# Maximum shift of a host atom and outward shift of the neighbours for carbon vacancies: calculated values

The table below gives the maximum shift of a host atom and outward shift of the neighbours of 16 carbon vacancies, as calculated with GFN1-xTB in tblite 0.8.0.

\begin{tabular}{lrrrr}
\hline
crystal & crystal structure & defect & max. shift of a host atom (Å) & mean outward shift of neighbours (Å) \\
\hline
SiC2 & P3m1 & C vacancy (site 1 of 4), −1.2\% biaxial strain in the (0001) plane, cell of 23 atoms & 0.6 & 0.385 \\
Ge4SnC3 & P3m1 & C vacancy (site 3 of 3), cell of 31 atoms & 0.4 & 0.381 \\
Si2Ge3C3 & P3m1 & C vacancy (site 1 of 3), cell of 31 atoms & 0.2 & 0.248 \\
ZrSi5C6 & R3 & C vacancy (site 4 of 4), cell of 23 atoms & 0.2 & 0.006 \\
Si2GeC & P-4m2 & C vacancy, cell of 31 atoms & 0.2 & -0.005 \\
Ti8C5 & R-3m & C vacancy (site 2 of 3), cell of 25 atoms & 0.0 & -0.006 \\
V2C & CdI2 type & C vacancy, cell of 26 atoms & 0.0 & -0.022 \\
HfTi3C2N2 & Pmm2 & C vacancy (next to 6 Ti), cell of 31 atoms & 0.1 & -0.025 \\
Ti5C2N3 & C2/m & C vacancy, cell of 29 atoms & 0.0 & -0.026 \\
Ti3CN2 & Immm & C vacancy, cell of 29 atoms & 0.0 & -0.037 \\
Si2GeC3 & P3m1 & C vacancy (next to 3 Ge and 1 Si), cell of 23 atoms & 0.1 & -0.050 \\
TiSi4C5 & R3m & C vacancy (site 5 of 5), cell of 39 atoms & 0.1 & -0.062 \\
Si4GeSnC4 & R3m & C vacancy (site 2 of 4), cell of 29 atoms & 0.6 & -0.134 \\
Si2GeSnC4 & Pm & C vacancy (next to 1 Ge, 1 Si and 2 Sn), cell of 31 atoms & 0.3 & -0.152 \\
Si4Ge2SnC3 & P3m1 & C vacancy (site 2 of 3), cell of 29 atoms & 1.1 & -0.210 \\
Si3GeSnC3 & P3m1 & C vacancy (next to 1 Si), cell of 31 atoms & 0.3 & -0.249 \\
\hline
\end{tabular}

No clear tendency is found when the maximum shift of a host atom is compared with the outward shift of the neighbours in this set. The outward shift of the neighbours ranges from -0.249 Å for the C vacancy in Si3GeSnC3 to 0.385 Å for the C vacancy in SiC2.